# Volume per atom and formation energy of crystals that contain potassium

What follows is a table of 14 crystals that contain potassium together with their volume per atom and formation energy, each value calculated with PBE in SIESTA.

| crystal | structure | volume per atom (Å³) | formation energy (eV/atom) |
|---|---|---|---|
| KTlI2 | P-3m1 | 44.39 | -1.3895 |
| K2GeBr6 | P2_1/c | 31.51 | -1.4138 |
| KNa2Au3Sb2 | R3m | 27.93 | -0.3318 |
| RbKCu2O3 | R-3m | 24.52 | -0.7696 |
| K3NaAg8 | P3m1 | 24.33 | -0.0374 |
| KFeNiAs2 | I-4m2 | 19.86 | -0.3113 |
| K2AuF4 | C2/m | 18.34 | -2.0397 |
| K2MoO4 | spinel | 18.20 | -2.1741 |
| KLiMoO4 | Cm | 17.47 | -2.1216 |
| K2AgAuO4 | P-1 | 16.12 | -0.7492 |
| K2ZrAl2O6 | R-3m | 16.00 | -2.5714 |
| KNbO3 | Amm2 | 13.36 | -2.6201 |
| KLiNb2O6 | R3 | 12.92 | -2.5993 |
| K2LiAlF6 | Fm-3m | 12.59 | -3.3300 |

In general, a higher formation energy goes along with a larger volume per atom in these crystals, with some exceptions. The comparison between K3NaAg8 and KTlI2 departs from this pattern, since K3NaAg8 has the higher formation energy, -0.0374 eV/atom against -1.3895 eV/atom, while its volume per atom is smaller, 24.33 Å³ against 44.39 Å³. For KTlI2 and K2GeBr6, the formation energy is almost equal, at -1.3895 eV/atom and -1.4138 eV/atom, whereas the volume per atom is clearly different, at 44.39 Å³ and 31.51 Å³. For the 3 entries that contain lithium, the formation energy averages -2.6836 eV/atom, compared with -1.3098 eV/atom for all other entries.